## Crystals that contain arsenic: band gap, density and mean nearest-neighbour distance

For 9 crystals that contain arsenic, band gap, density and mean nearest-neighbour distance were calculated with HSE12 using VASP and are tabulated below.

| crystal | structure | band gap (eV) | density (g/cm³) | mean nearest-neighbour distance (Å) |
|---|---|---|---|---|
| MgSnAs2 | I-42d | 1.56 | 4.45 | 2.6059 |
| MgGeSbAs | I2_12_12_1 | 1.23 | 4.43 | 2.5438 |
| GaCdAsSe | R3m | 1.35 | 5.49 | 2.5008 |
| Al2GaCd3As3Se3 | Cm | 2.03 | 5.04 | 2.4861 |
| AlCdAsSe | R3m | 2.30 | 4.82 | 2.4791 |
| Mg2SiSnAs4 | I-4 | 2.18 | 4.08 | 2.4481 |
| Mg2Ge2SbAs2P | C2 | 1.67 | 4.09 | 2.4414 |
| MgSiAs2 | I-42d | 2.04 | 3.63 | 2.4144 |
| MgGeAsP | I2_12_12_1 | 2.20 | 3.65 | 2.4076 |

A larger band gap tends to go with a smaller mean nearest-neighbour distance, with some exceptions. The trend does not hold for AlCdAsSe and MgSiAs2. AlCdAsSe has the larger band gap, 2.30 eV against 2.04 eV, but its mean nearest-neighbour distance is larger, 2.4791 Å against 2.4144 Å. The band gap is largest for AlCdAsSe (2.30 eV) and smallest for MgGeSbAs (1.23 eV). Calculations of this kind cannot tell whether each crystal can be made, and some of them exist only on paper.